**Calculated formation energy, elastic constant C33, elastic constant C12 and Debye temperature of crystals of four elements**

The following table gives calculated values of formation energy, elastic constant C33, elastic constant C12 and Debye temperature for 12 crystals of four elements. The calculations were carried out in SevenNet at the SevenNet-0+D3(BJ) level. The calculations leave open whether each crystal can be made in practice, and some of them exist only on paper.

\begin{tabular}{lrrrrr}
\hline
crystal & structure & formation energy (eV/atom) & C33 (GPa) & C12 (GPa) & elastic Debye temperature (K) \\
\hline
Mg4ZnCdO6 & P-3m1 & -2.306 & 284.9 & 98 & 588.09 \\
Ga2InBiO6 & P-3m1 & -1.683 & 238.5 & 124 & 389.16 \\
AlGa3In2Sb6 & P3m1 & -0.061 & 73.6 & 37 & 172.41 \\
K3NaTe2O8 & P-3m1 & -1.504 & 85.2 & 22 & 243.90 \\
ZrAl2PbO6 & P4/mmm & -2.615 & 337.6 & 170 & 579.57 \\
KNa4AgSb2 & R-3m & -0.402 & 27.6 & 21 & 133.87 \\
AlGaIn2O6 & R-3 & -2.020 & 192.0 & 148 & 515.98 \\
SrZnNF & P4/nmm & -1.644 & 139.2 & 38 & 319.79 \\
KNa4LiSb2 & R-3m & -0.434 & 28.2 & 18 & 191.83 \\
AlGaSbAs & P3m1 & -0.215 & 95.8 & 43 & 230.13 \\
Mg2Zn2CdO5 & R3m & -1.864 & 214.3 & 90 & 367.83 \\
Ca4SbAsO & I4mm & -1.766 & 69.2 & 37 & 288.54 \\
\hline
\end{tabular}

A general tendency emerges from the data, in that a lower formation energy is usually found in crystals with a higher Debye temperature. One pair that departs from this trend is Mg4ZnCdO6 and ZrAl2PbO6. Although the Debye temperature of Mg4ZnCdO6 is higher (588.09 K compared with 579.57 K), its formation energy of -2.306 eV/atom is higher than the -2.615 eV/atom found for ZrAl2PbO6. The mean Debye temperature amounts to 203.36 K among the 5 crystals that contain antimony and to 429.19 K among the remaining ones.